The following table gives maximum atomic spin moment and mean nearest-neighbour distance for 11 crystals of space group P4/mmm. The values were obtained with PBEsol, as implemented in VASP.

```
crystal    max. spin moment of an atom (μB)  mean nearest-neighbour distance (Å)
Mn2PdRu                                3.32                                 2.59
Fe2NiPt                                2.70                                 2.57
Mn2CoAu                                3.46                                 2.55
Fe3Co2Pt                               2.75                                 2.46
AlFe2Co                                1.94                                 2.44
Fe9Co5Ni2                              2.70                                 2.42
SrNdV2O5                               2.97                                 2.07
Ti3CrN4                                2.14                                 2.05
SrCaMn2O6                              2.58                                 2.03
GaCo2NiN                               0.70                                 2.00
LuTiAl2O6                              0.98                                 1.95
```

In general, the maximum atomic spin moment is larger where the mean nearest-neighbour distance is larger. Fe2NiPt and SrNdV2O5 run against this tendency. The mean nearest-neighbour distance is 2.57 Å for Fe2NiPt and 2.07 Å for SrNdV2O5, but the maximum atomic spin moment of Fe2NiPt, 2.70 μB, is smaller than that of SrNdV2O5, 2.97 μB. Of the crystals listed, Mn2PdRu has the largest mean nearest-neighbour distance (2.59 Å) and LuTiAl2O6 the smallest (1.95 Å).